In this section I turn to 17 point defects in crystals that contain silicon. Their maximum shift of a host atom, outward shift of the neighbours and defect formation energy, as listed below, come from calculations with PET-OMAD-S that I carried out in UPET 0.3.1.

```
crystal     crystal structure                                                                                defect  max. shift of a host atom (Å)  mean outward shift of neighbours (Å)  defect formation energy (eV)
TiSiC2                   P3m1                                      C-on-Si antisite (site 2 of 2), cell of 32 atoms                           0.32                                −0.219                           4.3
HfReSi                  P-62m                                            Si vacancy (9-fold site), cell of 26 atoms                           0.08                                −0.032                           3.8
Zr3Ti2Si3            P6_3/mcm                                                          Zr vacancy, cell of 31 atoms                           0.09                                 0.003                           3.7
Si2GeN4                  Imma                                   N vacancy (next to 2 Ge and 2 Si), cell of 27 atoms                           0.13                                 0.003                           3.3
Si7Ge                      R3                                                          Ge vacancy, cell of 31 atoms                           1.18                                −0.465                           2.4
Ti3TaSi4                 Pmmm                                            Ti vacancy (site 1 of 3), cell of 31 atoms                           0.12                                −0.059                           2.1
Hf2TiWSi8                C222                       Si vacancy (next to 2 Hf, 9 Si, 2 Ti and 1 W), cell of 23 atoms                           1.20                                −0.088                           1.8
Si3Ge4Sn                P-43m                                                          Ge vacancy, cell of 31 atoms                           1.38                                −0.436                           1.8
TaWSiC                   C2/m  Ta vacancy (16-fold site), +1.2% biaxial strain in the (001) plane, cell of 23 atoms                           0.15                                 0.065                           1.5
SiSn7                    P3m1                                                          Si vacancy, cell of 31 atoms                           1.72                                −0.449                           0.6
PtSi                     Pnma                                                          Pt vacancy, cell of 31 atoms                           0.23                                −0.096                           0.5
Ti3NbSi4                 Pmmm                           Nb-on-Ti antisite (next to 8 Si and 4 Ti), cell of 32 atoms                           0.02                                 0.017                           0.4
Si2GeSn                  P3m1                           Sn-on-Si antisite (next to 3 Ge and 1 Si), cell of 32 atoms                           0.16                                 0.150                           0.1
Si2GeSnC2                P3m1                                     Si-on-Ge antisite (site 2 of 2), cell of 36 atoms                           0.04                                −0.036                          −0.2
Si4Ge2SnC3               P3m1                                     Si-on-Ge antisite (site 2 of 2), cell of 30 atoms                           0.03                                −0.031                          −0.2
Si9GeSn4                  R3m                                            Sn vacancy (site 2 of 4), cell of 41 atoms                           0.58                                −0.526                          −0.4
WSiGe                    C2/m                                                   Si-on-Ge antisite, cell of 36 atoms                           0.03                                −0.022                          −0.6
```

On the whole, crystals with a larger outward shift of the neighbours have a smaller maximum shift of a host atom, although there are exceptions. I note an exception in the Sn-on-Si antisite in Si2GeSn and the Si-on-Ge antisite in Si2GeSnC2. Although the Sn-on-Si antisite in Si2GeSn has a larger outward shift of the neighbours (0.150 Å) than the Si-on-Ge antisite in Si2GeSnC2 (−0.036 Å), its maximum shift of a host atom of 0.16 Å is larger than the 0.04 Å found for the Si-on-Ge antisite in Si2GeSnC2. A further exception concerns the Ta vacancy in TaWSiC and the Si-on-Ge antisite in Si4Ge2SnC3: the Ta vacancy in TaWSiC has the larger outward shift of the neighbours (0.065 Å against −0.031 Å), yet its maximum shift of a host atom of 0.15 Å is larger than the 0.03 Å of the Si-on-Ge antisite in Si4Ge2SnC3. The maximum shift of a host atom ranges from 0.02 Å for the Nb-on-Ti antisite in Ti3NbSi4 to 1.72 Å for the Si vacancy in SiSn7. Each defect is taken as neutral, and atoms are exchanged with the pure elements when computing its energy.